The table below lists the volume per atom, density of states near the Fermi level and formation energy of 15 crystals of three elements, all calculated with PBEsol in VASP.

```
crystal,structure,volume per atom (Å³),DOS within 0.2 eV of the Fermi level (states/eV per atom),formation energy (eV/atom)
DyYN2,P4/mmm,14.16,1.35,-1.823
ZrNb2N3,P-3m1,10.89,0.44,-1.467
Ca2SnSb,Amm2,28.91,0.56,-0.750
Sc2TlP3,P-6m2,19.90,0.29,-0.710
TiAl6Mo,C2/m,15.10,0.25,-0.370
BaAl2In2,Imm2,26.01,0.27,-0.295
NiWSi2,P4/mmm,12.58,0.46,-0.214
FeNi2Sn3,Cmmm,16.70,0.62,-0.203
CuAuO2,R-3m,14.02,0.46,-0.068
CuSbTe2,R-3m,24.59,0.34,-0.023
LiNiCu2,P4/mmm,11.05,0.48,0.011
MnCrGe,P6_3/mmc,11.88,1.32,0.025
InCuAg,I4mm,16.48,0.25,0.029
InTl2Bi3,P-3m1,29.39,0.54,0.038
CoAuB2,Amm2,9.85,0.46,0.270
```

In this set, no crystal has a volume per atom above that of InTl2Bi3 (29.39 Å³), and none has one below that of CoAuB2 (9.85 Å³). In this table, the formation energy and the volume per atom show no clear relation. The 3 crystals that contain indium have a mean volume per atom of 23.96 Å³. The others have a mean of 15.80 Å³.